Table of mean nearest-neighbour distance and formation energy for crystals that contain silicon

This table gives the mean nearest-neighbour distance and formation energy of 10 crystals that contain silicon, as obtained from PBE+D3(BJ) calculations carried out in CP2K 2026.2.

\begin{tabular}{lrrr}
\hline
crystal & structure & mean nearest-neighbour distance (Å) & formation energy (eV/atom) \\
\hline
Si2GeC & Pmn2\_1 & 2.02 & 0.273 \\
Si3GeSn2 & Imm2 & 2.48 & 0.144 \\
Si2Ge3Sn3 & Pmm2 & 2.56 & 0.124 \\
Li4SiSnAs4 & Amm2 & 2.50 & -0.096 \\
SiC & zinc blende & 1.88 & -0.330 \\
SiC & R3m & 1.88 & -0.330 \\
Zn2SiSnN4 & Pc & 1.86 & -0.444 \\
SiGeN2 & R3m & 1.82 & -0.570 \\
ZnSiN2 & Pna2\_1 & 1.82 & -0.914 \\
MgSiN2 & R-3m & 1.98 & -1.069 \\
\hline
\end{tabular}

In most cases, a higher formation energy goes together with a larger mean nearest-neighbour distance. Zn2SiSnN4 is an exception to this trend: its formation energy is higher than that of MgSiN2 (-0.444 eV/atom against -1.069 eV/atom), yet its mean nearest-neighbour distance is smaller (1.86 Å against 1.98 Å). The tendency is broken again by Si2GeC and Si2Ge3Sn3. For Si2GeC we find a higher formation energy than for Si2Ge3Sn3, namely 0.273 eV/atom against 0.124 eV/atom, and yet a mean nearest-neighbour distance of 2.02 Å, which is smaller than the 2.56 Å found for Si2Ge3Sn3.